For 10 films with (110) faces that contain nitrogen, the table gives the mean nearest-neighbour distance, band gap and density of states near the Fermi level as calculated with PBEsol in Quantum ESPRESSO 7.5.

\begin{tabular}{lrrrrr}
\hline
crystal & crystal structure & film & mean nearest-neighbour distance (Å) & band gap (eV) & DOS within 0.2 eV of the Fermi level (states/eV per atom) \\
\hline
Hf5C2N3(110) & I4/mmm & 6.8 Å & 2.2124 & 0.00 & 0.231 \\
InN(110) & rock salt & 8.2 Å & 2.2603 & 0.00 & 0.234 \\
Ti2CN(110) & P4/mmm & 8.5 Å & 2.0580 & 0.00 & 0.244 \\
Hf2CN(110) & P4/mmm & 4.5 Å & 2.2083 & 0.00 & 0.272 \\
ZrN(110) & rock salt & 11.2 Å & 2.2083 & 0.00 & 0.405 \\
ZrTaCN(110) & P4/mmm & 9.0 Å & 2.1545 & 0.00 & 0.410 \\
HfTiN2(110) & P4/mmm & 6.6 Å & 2.1194 & 0.00 & 0.415 \\
TiN(110) & rock salt & 5.9 Å & 1.9971 & 0.00 & 0.479 \\
Ti2VN3(110) & I4/mmm & 8.3 Å & 2.0086 & 0.00 & 0.595 \\
TiMoN(110) & I4\_1md & 7.4 Å & 1.9732 & 0.00 & 0.826 \\
\hline
\end{tabular}

Crystals with a higher density of states near the Fermi level mostly have a smaller mean nearest-neighbour distance. The tendency fails for ZrN(110) against Ti2CN(110): the density of states near the Fermi level of ZrN(110) is higher (0.405 states/eV per atom versus 0.244 states/eV per atom), and still its mean nearest-neighbour distance is larger (2.2083 Å versus 2.0580 Å). We find the largest mean nearest-neighbour distance for InN(110), at 2.2603 Å, and the smallest mean nearest-neighbour distance for TiMoN(110), at 1.9732 Å.